# Crystals that contain antimony and their band gap and effective electron mass

Below you will find 7 crystals that contain antimony. Their band gap and effective electron mass were computed with r2SCAN+rVV10 in VASP.

```
crystal              band gap (eV)  electron mass (mₑ)
Al2Ga2Sb3P (Cmm2)            0.466                0.15
K2Al2Sb2O7 (P-3m1)           3.716                0.65
Sb4Te3S3 (Cm)                0.752                0.35
Ge2Sb2S5 (P-3m1)             0.532                0.24
SnBiSbTe4 (R-3m)             0.540                0.16
Cs2Al2Sb2O7 (P-3m1)          3.917                0.69
LiLuRhSb (F-43m)             0.809                0.33
```

Crystals with a larger band gap tend to have a larger effective electron mass as well, though not in every case. Compare SnBiSbTe4 with Ge2Sb2S5: SnBiSbTe4 has a larger band gap (0.540 eV versus 0.532 eV), and still its effective electron mass of 0.16 mₑ is smaller than the 0.24 mₑ of Ge2Sb2S5.